### Results for crystals that contain scandium: effective hole mass and formation energy

The table lists the effective hole mass and formation energy of 13 crystals that contain scandium, calculated with PBEsol in the unnamed plane-wave code. The mean atomic mass is not a result of the calculations. It follows from the formula.

```
crystal,structure,hole mass (mₑ),formation energy (eV/atom),mean atomic mass (u)
Sc3AlGa4O12,P1,4.3,-2.65,32
Sc2O3,Pna2_1,2.5,-3.55,28
Sc2Al2SiO8,C2/m,1.8,-3.08,23
Sc3GaO6,R3,1.3,-3.16,30
ScAlB2N4,Pm,1.3,-1.09,19
La2ScFeO6,R-3,1.1,-2.98,47
LaLuSc2O6,R32,0.8,-3.52,50
YSc3Al4In4N12,P3m1,0.7,-0.93,40
Sc3Ga2InN6,P3m1,0.6,-1.02,39
ScInN2,P4/nmm,0.5,-0.92,47
ScGaIn2N4,R-3m,0.4,-0.42,50
YSc2InN4,P2/m,0.4,-1.40,44
NaScZn4N4,P2/m,0.3,-0.37,39
```

Effective hole mass and formation energy mostly move in opposite directions in this set. Compare Sc3AlGa4O12 and LaLuSc2O6: effective hole mass 4.3 mₑ and 0.8 mₑ, formation energy -2.65 eV/atom and -3.52 eV/atom. Despite the larger effective hole mass, Sc3AlGa4O12 has the higher formation energy. Sc3AlGa4O12 marks the upper end of the effective hole mass range with 4.3 mₑ, and NaScZn4N4 the lower end with 0.3 mₑ.